Table contents: substitution energy and change in volume per atom of 8 indium-doped crystals, from PBEsol calculations performed with VASP.

```
crystal    crystal structure                      defect  substitution energy (eV)  change in volume (%)
Si3Pb                  P-4m2  In-doped, cell of 32 atoms                      -0.2                 -0.47
MgSnSb2                  R3m  In-doped, cell of 28 atoms                       0.0                 -0.05
Hf3N4                  Fd-3m  In-doped, cell of 28 atoms                       5.3                  0.79
GeSn3O8                 Immm  In-doped, cell of 24 atoms                       2.3                  1.46
KCdSb                 P4/nmm  In-doped, cell of 24 atoms                       0.2                  1.53
TiAl6W                  C2/m  In-doped, cell of 24 atoms                       1.1                  1.91
AlN                 P6_3/mmc  In-doped, cell of 32 atoms                       4.3                  3.42
BaTi2PbO6               I4mm  In-doped, cell of 30 atoms                       6.7                  3.47
```

The highest substitution energy is found for In-doped BaTi2PbO6, the lowest substitution energy for In-doped Si3Pb. The data show a general trend of substitution energy rising with change in volume per atom. For In-doped TiAl6W and In-doped Hf3N4 the trend does not hold: In-doped TiAl6W has the larger change in volume per atom (1.91 %, 0.79 % for In-doped Hf3N4), and its substitution energy of 1.1 eV is lower than the 5.3 eV of In-doped Hf3N4.

All defects are neutral, and their energies refer to exchange of atoms with the pure elements.